# Calculated surface energy and density of states near the Fermi level for films with (110) faces

All values in the table are calculated results: the surface energy and density of states near the Fermi level of 8 films with (110) faces, obtained with PBEsol in VASP 6.6.1.

| crystal | crystal structure | film | surface energy (J/m²) | DOS within 0.2 eV of the Fermi level (states/eV per atom) |
|---|---|---|---|---|
| NiPdSi2(110) | Pmm2 | 6.8 Å | 1.069 | 0.33 |
| ZrHfNbN3(110) | I4mm | 4.5 Å | 1.556 | 0.45 |
| NiCuSi(110) | half-Heusler | 5.7 Å | 1.635 | 0.58 |
| TiVGe4(110) | F222 | 4.2 Å | 1.214 | 0.59 |
| Hf3AlN(110) | Cmcm | 12.6 Å | 2.467 | 0.75 |
| WMo6(110) | C2/m | 8.6 Å | 3.373 | 0.92 |
| Ti2AlMo(110) | Heusler | 8.9 Å | 2.251 | 1.03 |
| Ta(110) | bcc | 18.5 Å | 2.602 | 1.27 |

The highest surface energy we found belongs to WMo6(110), at 3.373 J/m². The lowest belongs to NiPdSi2(110), at 1.069 J/m². Most of the time, the crystals whose surface energy is higher are also the ones whose density of states near the Fermi level is higher. This does not hold for ZrHfNbN3(110) and TiVGe4(110), though: the surface energy of ZrHfNbN3(110) is higher (1.556 J/m² compared with 1.214 J/m²), yet its density of states near the Fermi level is lower than that of TiVGe4(110) (0.45 states/eV per atom compared with 0.59 states/eV per atom).